I calculated the defect formation energy, outward shift of the neighbours and maximum shift of a host atom of 12 point defects in crystals that contain carbon with PET-MAD-S 1.6. The program used was UPET. The results are collected in the table.

| crystal | crystal structure | defect | defect formation energy (eV) | mean outward shift of neighbours (Å) | max. shift of a host atom (Å) |
|---|---|---|---|---|---|
| Ta6C2N | P312 | C vacancy (site 2 of 2), cell of 26 atoms | 2.5 | 0.00 | 0.033 |
| HfTi2CN2 | P3m1 | N vacancy (next to 3 Hf and 3 Ti), +2.4% biaxial strain in the (0001) plane, cell of 23 atoms | 3.4 | 0.04 | 0.062 |
| Ti2C | Fd-3m | Ti vacancy, cell of 23 atoms | 4.9 | 0.07 | 0.077 |
| WMoC2 | Pmm2 | W vacancy, cell of 31 atoms | 5.1 | 0.07 | 0.095 |
| NbW2CN2 | P-6m2 | W vacancy, cell of 23 atoms | 1.1 | 0.08 | 0.105 |
| Nb2WCN2 | P3m1 | Nb vacancy (next to 6 N), cell of 23 atoms | 2.7 | 0.09 | 0.114 |
| ZrHfC2 | Pmmn | C vacancy (next to 2 Hf and 4 Zr), cell of 31 atoms | 1.1 | 0.10 | 0.119 |
| ZrHf4C5 | R-3m | C vacancy (site 2 of 3), cell of 29 atoms | 1.2 | 0.12 | 0.134 |
| Hf2CN | P-3m1 | C vacancy, cell of 35 atoms | 1.7 | 0.08 | 0.141 |
| GeSn4C3 | R3m | Sn-on-Ge antisite, cell of 32 atoms | 0.7 | 0.12 | 0.151 |
| LaB4C2 | Amm2 | C vacancy, cell of 27 atoms | 0.5 | 0.07 | 0.259 |
| ZnSnTeC | R3m | Te-on-Zn antisite, cell of 28 atoms | 3.5 | 0.84 | 0.837 |

Among these crystals, the outward shift of the neighbours is largest for the Te-on-Zn antisite in ZnSnTeC, with 0.84 Å. It is smallest for the C vacancy in Ta6C2N, with 0.00 Å. The columns for maximum shift of a host atom and outward shift of the neighbours show a trend. The outward shift of the neighbours mostly increases as the maximum shift of a host atom increases. One exception can be seen when the C vacancy in LaB4C2 is compared with the Nb vacancy in Nb2WCN2. The C vacancy in LaB4C2 has the larger maximum shift of a host atom, 0.259 Å against 0.114 Å. But its outward shift of the neighbours is smaller, 0.07 Å against 0.09 Å. Two conditions apply to the defects. They are neutral. Their energies are taken relative to the pure elements, with which atoms are exchanged.